Computed elastic constant C12 and transverse speed of sound for a set of crystals that contain hafnium

The following table gives calculated values for the elastic constant C12 and transverse speed of sound of 8 crystals that contain hafnium. The calculations were carried out in MACE with MACE-MPA-0.

| crystal | structure | C12 (GPa) | transverse speed of sound (km/s) |
|---|---|---|---|
| Hf2NiIr | P4/mmm | 146.6 | 1.4 |
| LuY3Zr4Hf8 | P-6m2 | 65.5 | 2.0 |
| Hf2MnNi | P4/mmm | 85.1 | 2.3 |
| HfNiGe | P4/nmm | 88.5 | 2.5 |
| KHf2BiO6 | P4/mmm | 88.8 | 2.8 |
| CaMgHf2P4 | P4/mmm | 26.9 | 3.2 |
| KYHf2O6 | Fm-3m | 78.0 | 3.5 |
| Sr2HfTiO6 | P4/mmm | 112.9 | 4.0 |

The transverse speed of sound ranges from 1.4 km/s for Hf2NiIr to 4.0 km/s for Sr2HfTiO6. Knowing the elastic constant C12 of a crystal in this table does not allow a reliable guess at its transverse speed of sound. Averaged over the 3 crystals that contain oxygen, the transverse speed of sound comes to 3.4 km/s, compared with 2.3 km/s for the others.